# Calculated density of states near the Fermi level and work function of films that contain silicon

For 13 films that contain silicon, the table gives the density of states near the Fermi level and work function as calculated with LDA. The calculations were run in CP2K 2026.2. Before these calculations, the structures had been relaxed with a different method, PBE.

```
crystal,crystal structure,film,DOS within 0.2 eV of the Fermi level (states/eV per atom),work function (eV)
La2CuSi(110),P4/mmm,10.3 Å,0.77,3.330
TiSi2(001),Fddd,8.6 Å,0.77,3.923
TiSiGe(110),F222,8.5 Å,0.58,4.117
TiVSi4(110),F222,4.1 Å,0.70,4.173
ZrTiSi4(110),F222,6.4 Å,0.54,4.212
Zr2Si3Ge(100),C2,9.0 Å,0.48,4.275
NiSi(001),Pnma,5.6 Å,0.61,4.402
NiSi2(111),fluorite,18.9 Å,0.33,4.637
CoCuSi2(100),Pmn2_1,3.4 Å,0.54,4.851
Si2GeC(11-20),P3m1,5.2 Å,0.51,5.043
Co2NiSi6(100),Immm,5.7 Å,0.51,5.056
CoNiSi2(110),Pmm2,8.7 Å,0.58,5.089
CoNiSi4(101),P4/mmm,9.3 Å,0.24,5.149
```

Taken together, the 5 crystals in the table that contain nickel have a mean density of states near the Fermi level of 0.45 states/eV per atom. For the other crystals, the mean is 0.61 states/eV per atom. Across most of the table, the crystals with a higher density of states near the Fermi level are the ones with a smaller work function. One exception is CoNiSi2(110) compared with Zr2Si3Ge(100): its density of states near the Fermi level is higher, 0.58 states/eV per atom against 0.48 states/eV per atom, but its work function of 5.089 eV is larger than the 4.275 eV of Zr2Si3Ge(100).